**Calculated band gap, ionisation energy and electron affinity of films that contain magnesium**

Below are band gap, ionisation energy and electron affinity of 9 films that contain magnesium, all computed with HSE06@PBE in GPAW 26.7.0. The geometries come from an earlier relaxation with PBE.

```
crystal               crystal structure    film  band gap (eV)  ionisation energy (eV)  electron affinity (eV)
Mg2Ge(111)                 antifluorite   7.4 Å            1.1                     3.6                    2.49
Mg2Zn3SnSe3S3(10-10)               P31m  18.1 Å            1.9                     5.2                    3.27
Mg2AsI(11-20)                       R3m  11.2 Å            1.9                     5.4                    3.48
MgO(110)                      rock salt   7.5 Å            3.5                     6.0                    2.51
MgCdTe2(11-20)                     P3m1   7.0 Å            2.8                     6.1                    3.29
MgSiN2(010)                      Pna2_1   6.5 Å            3.9                     6.3                    2.43
MgZnSe2(10-10)                   P6_3mc  10.8 Å            2.7                     6.4                    3.79
MgHgS2(11-20)                       R3m   6.2 Å            2.7                     6.5                    3.88
MgZn2O3(010)                       Imm2   9.8 Å            3.4                     7.6                    4.24
```

Crystals with a larger electron affinity mostly have a higher ionisation energy as well. Against this tendency, the electron affinity of Mg2Zn3SnSe3S3(10-10) exceeds that of MgSiN2(010) (3.27 eV against 2.43 eV), while its ionisation energy is lower: 5.2 eV against 6.3 eV.